Crystals that contain mercury, calculated densities of states near the Fermi level

I calculated the densities of states near the Fermi level for 16 crystals that contain mercury with PBEsol, using Quantum ESPRESSO 7.5, and list the results below. Note on the table: the mean atomic mass is taken from the formula and is not a calculated quantity.

```json
[
  {"crystal": "Ta3Hg", "structure": "Cu3Au type", "mean atomic mass (u)": 186, "DOS within 0.2 eV of the Fermi level (states/eV per atom)": 1.159},
  {"crystal": "Sc6AlHgC2", "structure": "P4/mmm", "mean atomic mass (u)": 52, "DOS within 0.2 eV of the Fermi level (states/eV per atom)": 0.736},
  {"crystal": "Sr3Ca3ZnAu2Hg", "structure": "Amm2", "mean atomic mass (u)": 104, "DOS within 0.2 eV of the Fermi level (states/eV per atom)": 0.575},
  {"crystal": "CoHgPb2O4", "structure": "P4/mmm", "mean atomic mass (u)": 92, "DOS within 0.2 eV of the Fermi level (states/eV per atom)": 0.500},
  {"crystal": "NiHgO2", "structure": "R-3m", "mean atomic mass (u)": 73, "DOS within 0.2 eV of the Fermi level (states/eV per atom)": 0.494},
  {"crystal": "NiHg3", "structure": "Cu3Au type", "mean atomic mass (u)": 165, "DOS within 0.2 eV of the Fermi level (states/eV per atom)": 0.480},
  {"crystal": "CuHg3S4", "structure": "Pmm2", "mean atomic mass (u)": 99, "DOS within 0.2 eV of the Fermi level (states/eV per atom)": 0.393},
  {"crystal": "CaHgBi", "structure": "P-62m", "mean atomic mass (u)": 150, "DOS within 0.2 eV of the Fermi level (states/eV per atom)": 0.347},
  {"crystal": "AuHgPbP2", "structure": "Cm", "mean atomic mass (u)": 133, "DOS within 0.2 eV of the Fermi level (states/eV per atom)": 0.346},
  {"crystal": "Hg2PH", "structure": "R3m", "mean atomic mass (u)": 108, "DOS within 0.2 eV of the Fermi level (states/eV per atom)": 0.330},
  {"crystal": "CuHg3", "structure": "P6_3/mmc", "mean atomic mass (u)": 166, "DOS within 0.2 eV of the Fermi level (states/eV per atom)": 0.303},
  {"crystal": "AuHg2", "structure": "P4/mmm", "mean atomic mass (u)": 199, "DOS within 0.2 eV of the Fermi level (states/eV per atom)": 0.240},
  {"crystal": "Li4HgGeO4", "structure": "C2/m", "mean atomic mass (u)": 36, "DOS within 0.2 eV of the Fermi level (states/eV per atom)": 0.166},
  {"crystal": "Cd2Hg2SO3", "structure": "P4/mmm", "mean atomic mass (u)": 88, "DOS within 0.2 eV of the Fermi level (states/eV per atom)": 0.164},
  {"crystal": "TlHgBr3", "structure": "cubic perovskite", "mean atomic mass (u)": 129, "DOS within 0.2 eV of the Fermi level (states/eV per atom)": 0.163},
  {"crystal": "Hg2PBr", "structure": "R3m", "mean atomic mass (u)": 128, "DOS within 0.2 eV of the Fermi level (states/eV per atom)": 0.134}
]
```

I see no clear relation between density of states near the Fermi level and mean atomic mass in this table.